Here we summarize PBE calculations in the unnamed code of the electron affinity, mean nearest-neighbour distance and band gap for 9 films with (110) faces.

```
crystal,crystal structure,film,electron affinity (eV),mean nearest-neighbour distance (Å),band gap (eV)
Al2PN(110),–,"8 Å, N at the surface",4.4,2.03,0.54
SiGeO4(110),C222_1,10.2 Å,4.4,1.67,3.97
CdTe(110),zinc blende,11.7 Å,4.0,2.82,1.25
MgSe(110),rock salt,7.8 Å,3.8,2.58,1.32
SiO2(110),C222_1,4.4 Å,2.9,1.64,5.42
MgO(110),rock salt,7.5 Å,2.7,2.05,1.88
Na5La3Dy2O10(110),–,"8 Å, Dy at the surface",2.5,2.25,0.42
K2MgMnF6(110),C2/m,6.2 Å,1.7,2.08,2.15
NaLaO2(110),–,"8 Å, La at the surface",1.7,2.30,1.69
```

For SiGeO4(110) and SiO2(110), the mean nearest-neighbour distance hardly differs (1.67 Å against 1.64 Å), whereas the electron affinity does (4.4 eV against 2.9 eV). In this table there is no clear relation between the mean nearest-neighbour distance and the electron affinity.